We collect here the elastic constant C11, maximum zone-centre phonon frequency without LO shift and shear modulus of 16 crystals that contain oxygen. Each value was computed with PET-OMat-S using UPET 0.3.1.

```json
[
  {"crystal": "TiO2", "structure": "P4_2/mnm", "C11 (GPa)": 260.44, "max. phonon at Γ, no LO shift (cm⁻¹)": 769.0, "shear modulus (GPa)": 109.4},
  {"crystal": "Ba2TaAlO6", "structure": "Fm-3m", "C11 (GPa)": 236.28, "max. phonon at Γ, no LO shift (cm⁻¹)": 747.3, "shear modulus (GPa)": 89.6},
  {"crystal": "Sr2VGaO6", "structure": "P4/mmm", "C11 (GPa)": 264.78, "max. phonon at Γ, no LO shift (cm⁻¹)": 690.7, "shear modulus (GPa)": 89.0},
  {"crystal": "K3TaBi2O9", "structure": "P4/mmm", "C11 (GPa)": 271.63, "max. phonon at Γ, no LO shift (cm⁻¹)": 672.1, "shear modulus (GPa)": 80.2},
  {"crystal": "AlFeBi2O6", "structure": "R-3", "C11 (GPa)": 252.95, "max. phonon at Γ, no LO shift (cm⁻¹)": 662.1, "shear modulus (GPa)": 73.1},
  {"crystal": "Li2Cr3SO8", "structure": "R-3m", "C11 (GPa)": 197.81, "max. phonon at Γ, no LO shift (cm⁻¹)": 636.1, "shear modulus (GPa)": 66.6},
  {"crystal": "Li2ZrMoO6", "structure": "R3", "C11 (GPa)": 182.46, "max. phonon at Γ, no LO shift (cm⁻¹)": 819.4, "shear modulus (GPa)": 61.0},
  {"crystal": "YCr2BiO6", "structure": "R3", "C11 (GPa)": 243.57, "max. phonon at Γ, no LO shift (cm⁻¹)": 612.2, "shear modulus (GPa)": 58.7},
  {"crystal": "Mg4SiGeO8", "structure": "P3m1", "C11 (GPa)": 151.97, "max. phonon at Γ, no LO shift (cm⁻¹)": 911.7, "shear modulus (GPa)": 57.3},
  {"crystal": "SrYFe2O5", "structure": "P4/mmm", "C11 (GPa)": 222.04, "max. phonon at Γ, no LO shift (cm⁻¹)": 560.3, "shear modulus (GPa)": 56.0},
  {"crystal": "Li2TaZnO4", "structure": "P-6m2", "C11 (GPa)": 210.78, "max. phonon at Γ, no LO shift (cm⁻¹)": 776.7, "shear modulus (GPa)": 53.8},
  {"crystal": "Ca2LaFeO6", "structure": "R-3", "C11 (GPa)": 199.10, "max. phonon at Γ, no LO shift (cm⁻¹)": 542.5, "shear modulus (GPa)": 47.1},
  {"crystal": "LiLaSb2O7", "structure": "I-4m2", "C11 (GPa)": 207.04, "max. phonon at Γ, no LO shift (cm⁻¹)": 797.5, "shear modulus (GPa)": 46.8},
  {"crystal": "Li3BiO4", "structure": "I-42m", "C11 (GPa)": 76.00, "max. phonon at Γ, no LO shift (cm⁻¹)": 575.2, "shear modulus (GPa)": 29.5},
  {"crystal": "NaYCo4O8", "structure": "F-43m", "C11 (GPa)": 173.13, "max. phonon at Γ, no LO shift (cm⁻¹)": 731.1, "shear modulus (GPa)": 28.8},
  {"crystal": "LiZnAsO4", "structure": "I-4", "C11 (GPa)": 73.39, "max. phonon at Γ, no LO shift (cm⁻¹)": 767.1, "shear modulus (GPa)": 22.8}
]
```

TiO2 shows the highest shear modulus in the table, with 109.4 GPa. LiZnAsO4 lies at the other end, with 22.8 GPa. The data show a tendency for the shear modulus and the elastic constant C11 to move together. A crystal with a higher shear modulus mostly has a higher elastic constant C11.

One exception concerns Li2Cr3SO8 and SrYFe2O5. Of the two, Li2Cr3SO8 has the higher shear modulus, at 66.6 GPa compared with 56.0 GPa. Its elastic constant C11 of 197.81 GPa is nevertheless lower than the 222.04 GPa found for SrYFe2O5. Li2ZrMoO6 likewise breaks the pattern relative to Li2TaZnO4. It has the higher shear modulus of the two, 61.0 GPa compared with 53.8 GPa. Its elastic constant C11 is nonetheless lower, 182.46 GPa compared with 210.78 GPa. The 6 crystals that contain lithium have a mean shear modulus of 46.8 GPa. The remaining crystals average 68.9 GPa.